### Worked example: band gaps of crystals that contain tin

The table below lists the calculated band gaps of 13 crystals that contain tin, obtained with HSEsol in VASP. Before these calculations, all structures were relaxed with a different method, r2SCAN. Mean atomic masses need no calculation of this kind, since they follow from the formula.

```
crystal            structure  band gap (eV)  mean atomic mass (u)
Sn2SeS                P4/mmm            0.0                    87
Cs3SnPb2I9             P-3m1            1.4                   138
Sr2TiSnO6             P4/mmm            3.3                    44
ZrPtSn2Se8              C2/m            0.7                    96
Cs2SnBr5Cl              I4mm            2.5                    91
CsSnBr3     cubic perovskite            1.0                    98
ZrHfSnO6                P3m1            4.2                    54
In2CdSnO6              P-6m2            0.0                    56
MgSnO3                   R-3            4.4                    38
Mg2GeSnO6                 R3            4.3                    34
GeSn4PbTe6              C2/m            0.4                   127
WSn2                  P6_222            0.4                   140
SrSnO3      cubic perovskite            2.9                    51
```

Band gap and mean atomic mass tend to move in opposite directions here, a larger band gap mostly coming with a lower mean atomic mass. Compare Cs3SnPb2I9 with In2CdSnO6. With 1.4 eV against 0.0 eV, Cs3SnPb2I9 has the larger band gap, and still its mean atomic mass is higher: 138 u against 56 u. Turning to CsSnBr3 and Sn2SeS, we meet another exception. The band gap is larger for CsSnBr3 (1.0 eV) than for Sn2SeS (0.0 eV), yet the mean atomic mass of CsSnBr3 is higher, at 98 u compared with 87 u for Sn2SeS. The 6 crystals that contain oxygen have a mean band gap of 3.2 eV. The others average 0.9 eV.